**Calculated band gaps of crystals of four elements**

The table below lists the band gaps of 10 crystals of four elements, which we calculate with HSE06@PBE in GPAW. We relax the crystal structures with PBE+D3(BJ) before these calculations. The column for mean atomic mass comes from the formula alone.

| crystal | structure | mean atomic mass (u) | band gap (eV) |
|---|---|---|---|
| Al2BiPO8 | P222 | 35 | 3.200 |
| Ga6In2Se5S3 | P3m1 | 71 | 1.479 |
| Mo4Te2SeS5 | Pm | 73 | 0.783 |
| W2MoSe2S4 | P3m1 | 83 | 1.165 |
| MgZnI2Br2 | Pmm2 | 84 | 3.280 |
| BiSbTeS2 | P2/m | 104 | 1.301 |
| HfPt2Se5S | Cm | 111 | 0.536 |
| W3MoTe2Se6 | P3m1 | 115 | 0.983 |
| Bi2TeSeS | Pm | 131 | 0.734 |
| Bi5SbTe5Se4 | Cm | 141 | 0.354 |

For band gap, the values run between 0.354 eV for Bi5SbTe5Se4 and 3.280 eV for MgZnI2Br2. Crystals with a larger band gap mostly have a lower mean atomic mass. The tendency does not hold for BiSbTeS2 and Mo4Te2SeS5. With 1.301 eV against 0.783 eV, BiSbTeS2 has the larger band gap, yet its mean atomic mass (104 u) is higher than that of Mo4Te2SeS5 (73 u). For the 7 crystals that contain selenium, the mean band gap is 0.862 eV. For all others it is 2.594 eV.